I calculated the shear modulus and Debye temperature of 10 crystals of space group I-4m2 with PET-OMAD-S in UPET and list the results in the table below. I list the mean atomic mass for reference. It follows from the chemical formula rather than from the calculations.

```
crystal    shear modulus (GPa)  elastic Debye temperature (K)  mean atomic mass (u)
In3AsN2                   29.3                          266.6                 74.57
Zn2CdSe2S                 24.2                          252.8                 72.20
NbAl2Ru                   54.9                          383.9                 61.98
Al3Sb2P                   31.3                          321.9                 59.24
Ga3AsP2                   42.6                          366.4                 57.67
Ga3AsN2                   51.7                          402.9                 52.02
ZrHfSi2O8                103.6                          634.7                 37.82
Al2GaP3                   43.3                          465.6                 36.10
GaB2P3                    78.6                          637.0                 30.71
Al3AsN2                   53.5                          529.4                 30.65
```

I find the highest shear modulus for ZrHfSi2O8 and the lowest for Zn2CdSe2S, at 103.6 GPa and 24.2 GPa respectively. Crystals with a higher shear modulus tend to have a higher Debye temperature as well. Compare NbAl2Ru and Al2GaP3. The shear modulus of NbAl2Ru is higher (54.9 GPa against 43.3 GPa), but its Debye temperature is lower (383.9 K against 465.6 K), contrary to the tendency.